Here we collect 18 point defects in crystals that contain germanium. For each, the outward shift of the neighbours and maximum shift of a host atom were calculated with Tersoff, using LAMMPS.

```
crystal,crystal structure,defect,mean outward shift of neighbours (Å),max. shift of a host atom (Å)
Si5Ge3,Amm2,"Ge vacancy (site 2 of 2), cell of 31 atoms",-0.66,2.564
SiGe4,C2/m,"Ge vacancy (site 2 of 4), cell of 29 atoms",-0.63,2.506
SiGe,Imm2,"Ge vacancy (next to 2 Ge and 2 Si), cell of 29 atoms",-0.17,0.608
Si5Ge,I-4m2,"Si-on-Ge antisite, cell of 30 atoms",-0.03,0.034
Si3Ge7,R3m,"Ge-on-Si antisite (site 3 of 3), cell of 30 atoms",0.03,0.033
Si9Ge,Cm,"Ge-on-Si antisite (site 7 of 9), cell of 30 atoms",0.03,0.036
Si3Ge,R3m,"Ge-on-Si antisite (next to 4 Si), cell of 64 atoms",0.03,0.036
SiGe3,P3m1,"Ge vacancy (site 3 of 6), cell of 31 atoms",0.08,0.107
SiGe7,R3m,"Ge vacancy (site 2 of 7), cell of 31 atoms",0.09,0.109
Si5Ge7,P3m1,"Ge vacancy (site 4 of 7), cell of 47 atoms",0.11,0.245
Ge,diamond,"Ge vacancy, cell of 53 atoms",0.11,0.110
Si3Ge5,P3m1,"Si vacancy (site 1 of 3), cell of 31 atoms",0.12,0.118
Si7Ge,R3m,"Si vacancy (site 3 of 7), cell of 31 atoms",0.12,0.230
SiGe2,Imm2,"Ge vacancy (next to 1 Ge and 3 Si), cell of 29 atoms",0.16,0.190
SiGe5,P-3m1,"Si vacancy, cell of 35 atoms",0.17,0.189
Si11Ge,Pmm2,"Si vacancy (site 5 of 7), cell of 23 atoms",0.20,0.259
Si4Ge,I-4m2,"Si vacancy (site 2 of 5), cell of 49 atoms",0.26,0.261
Si2Ge,Pm,"Si vacancy (site 6 of 8), cell of 23 atoms",0.39,0.747
```

Knowing the outward shift of the neighbours of a crystal here tells us little about its maximum shift of a host atom. The outward shift of the neighbours ranges from -0.66 Å for the Ge vacancy in Si5Ge3 up to 0.39 Å for the Si vacancy in Si2Ge.